**Table of densities of states near the Fermi level for crystals that contain iridium**

The table holds calculated densities of states near the Fermi level. It covers 14 crystals that contain iridium. The method is PBE, and the program is SIESTA. The input structures had been relaxed with PBEsol. The mean atomic mass is not a result of the calculations. It follows from the formula.

| crystal | mean atomic mass (u) | DOS within 0.2 eV of the Fermi level (states/eV per atom) |
|---|---|---|
| LaIrP (I4_1md) | 120.7 | 0.59 |
| V2NiIrSi2 (R3m) | 68.2 | 0.75 |
| LiTiIr2 (Heusler) | 109.8 | 0.54 |
| CoNiIrSi6 (I4mm) | 53.2 | 0.28 |
| Al5Ni2IrRu2 (P4mm) | 64.7 | 0.44 |
| IrMo3 (Pm-3n) | 120.0 | 1.17 |
| ZrIr3 (P6_3/mmc) | 167.0 | 0.68 |
| TaIrO4 (Cmmm) | 72.9 | 0.25 |
| CoNiIrSi6 (P3m1) | 53.2 | 0.23 |
| IrRu4 (Cm) | 119.3 | 0.78 |
| TiIrO4 (Cmmm) | 50.7 | 0.37 |
| Ga4NiCu4Ir (P4mm) | 78.4 | 0.43 |
| LiTlIr2 (P6_3/mmc) | 148.9 | 1.04 |
| TiIrSi2 (Pmn2_1) | 74.1 | 0.51 |

Crystals with a higher mean atomic mass mostly have a higher density of states near the Fermi level as well. LiTiIr2 and V2NiIrSi2 run against this tendency. The mean atomic mass of LiTiIr2 is higher, at 109.8 u against 68.2 u. Yet its density of states near the Fermi level is lower, at 0.54 states/eV per atom against 0.75 states/eV per atom.

The tendency also fails for ZrIr3 and IrMo3. ZrIr3 has the higher mean atomic mass of the two, with 167.0 u compared to 120.0 u. Its density of states near the Fermi level of 0.68 states/eV per atom is nevertheless lower than the 1.17 states/eV per atom of IrMo3. Compare LaIrP with IrMo3. Their mean atomic masses nearly match, at 120.7 u and 120.0 u. Their densities of states near the Fermi level do not, at 0.59 states/eV per atom and 1.17 states/eV per atom. The density of states near the Fermi level ranges from 0.23 states/eV per atom for CoNiIrSi6 (P3m1) to 1.17 states/eV per atom for IrMo3.

Whether all of these crystals can be made is not shown by these calculations. Some have never been made.